### Crystals that contain sulfur compared by mean nearest-neighbour distance, band gap and effective electron mass

Each row is one of 7 crystals that contain sulfur. The columns give mean nearest-neighbour distance, band gap and effective electron mass. Every value was calculated with LAK, using VASP.

\begin{tabular}{lrrrr}
\hline
crystal & structure & mean nearest-neighbour distance (Å) & band gap (eV) & electron mass (mₑ) \\
\hline
CsS3F & R3m & 2.4654 & 2.1 & 3.869 \\
Li2VCuS4 & P-42m & 2.2660 & 1.5 & 2.258 \\
ScTlS2 & P6\_3/mmc & 2.7899 & 1.4 & 1.287 \\
NaAgS & I4/mmm & 2.5084 & 2.2 & 0.457 \\
Ga2TeSeS & Cc & 2.4140 & 2.4 & 0.434 \\
AgBS2 & I-42d & 2.1290 & 2.8 & 0.405 \\
ZnS & P6\_3mc & 2.3619 & 3.0 & 0.214 \\
\hline
\end{tabular}

The effective electron mass spans from 0.214 mₑ for ZnS to 3.869 mₑ for CsS3F. The trend is negative. A larger band gap usually comes with a smaller effective electron mass. Compare CsS3F with ScTlS2. The band gap of CsS3F is larger, at 2.1 eV against 1.4 eV. The effective electron mass of CsS3F is larger, at 3.869 mₑ against 1.287 mₑ. This breaks the trend.